For 10 single layers that contain oxygen, the density of states near the Fermi level, work function and mean nearest-neighbour distance given here come from PBE calculations run in CP2K.

| crystal | DOS within 0.2 eV of the Fermi level (states/eV per atom) | work function (eV) | mean nearest-neighbour distance (Å) |
|---|---|---|---|
| IrO2 | 0.9 | 6.6 | 2.02 |
| NiClO | 0.8 | 5.9 | 2.06 |
| NbVO4 | 0.6 | 7.5 | 1.97 |
| TiClO | 0.6 | 5.3 | 2.15 |
| TaNbSe2O2 | 0.5 | 5.9 | 2.26 |
| V2CO2 | 0.4 | 6.7 | 1.98 |
| NbWO4 | 0.3 | 7.1 | 2.03 |
| Sc4CCl4O | 0.3 | 4.5 | 2.40 |
| Nb2CO2 | 0.2 | 5.9 | 2.13 |
| NbW3O8 | 0.1 | 7.3 | 2.03 |

The work function of NbVO4, 7.5 eV, is the largest work function listed, while that of Sc4CCl4O, 4.5 eV, is the smallest work function. A larger mean nearest-neighbour distance generally goes with a smaller work function across these crystals. The tendency does not hold for NbW3O8 and V2CO2. With a larger mean nearest-neighbour distance (2.03 Å against 1.98 Å), NbW3O8 still has a larger work function (7.3 eV against 6.7 eV). The 3 crystals that contain chlorine have a mean work function of 5.2 eV, the others one of 6.7 eV.